Using r2SCAN as implemented in GPAW, we computed the substitution energy and distance to the site's neighbours of 9 point defects in crystals that contain indium, and the table shows them side by side.

| crystal | crystal structure | defect | substitution energy (eV) | mean distance to neighbours (Å) |
|---|---|---|---|---|
| AlGaInAs3 | Pm | Pb-doped, cell of 24 atoms | 1.9 | 2.7578 |
| AlGaIn2As4 | P3m1 | Si-doped, cell of 32 atoms | 1.9 | 2.4688 |
| AlIn5N6 | P3m1 | As-doped, cell of 36 atoms | 1.3 | 2.4963 |
| InN | wurtzite | As-doped, cell of 36 atoms | 1.0 | 2.4974 |
| GaIn2Sb2As | P3m1 | Sn-doped, cell of 24 atoms | 0.8 | 2.7239 |
| GaInSe3 | R32 | Zn-doped, cell of 30 atoms | 0.7 | 2.6788 |
| InCuSe2 | I-42d | Ga-doped, cell of 32 atoms | 0.0 | 2.4603 |
| GaIn3Br3 | Pm-3m | Sn-doped, cell of 28 atoms | -0.7 | 3.0607 |
| InAgS2 | I-42d | Mg-doped, cell of 32 atoms | -1.6 | 2.4871 |

Of all the crystals listed, Sn-doped GaIn3Br3 has the largest distance to the site's neighbours (3.0607 Å) and Ga-doped InCuSe2 the smallest distance to the site's neighbours (2.4603 Å). No clear link between distance to the site's neighbours and substitution energy emerges from these rows.

These are neutral defects. Their energies are calculated for atoms exchanged with the pure elements.